Calculated values of the Fermi velocity and volume per atom are reported for 10 crystals that contain tantalum. All calculations were performed with SIESTA at the PBEsol level.

| crystal | structure | mean Fermi velocity (×10⁵ m/s) | volume per atom (Å³) |
|---|---|---|---|
| Li3Ta | Cu3Au type | 1.94 | 15.955 |
| TaAgRu2 | Heusler | 3.01 | 15.191 |
| TaAl2Pt | I4/mmm | 3.60 | 15.541 |
| TiTaSi2 | Cmmm | 4.52 | 14.919 |
| TaVCN | R3m | 4.78 | 9.852 |
| TiTaSiGe | Pmm2 | 4.85 | 15.509 |
| TaNbSi2 | R-3m | 5.05 | 16.650 |
| TaWMo2 | Heusler | 7.42 | 15.948 |
| TaSi2 | I4/mmm | 7.72 | 14.396 |
| TaAs2 | I4/mmm | 8.99 | 16.540 |

For the crystals considered here, volume per atom and Fermi velocity vary largely independently of each other. Among the crystals listed, TaAs2 exhibits the highest Fermi velocity, at 8.99 ×10⁵ m/s, while Li3Ta exhibits the lowest, at 1.94 ×10⁵ m/s.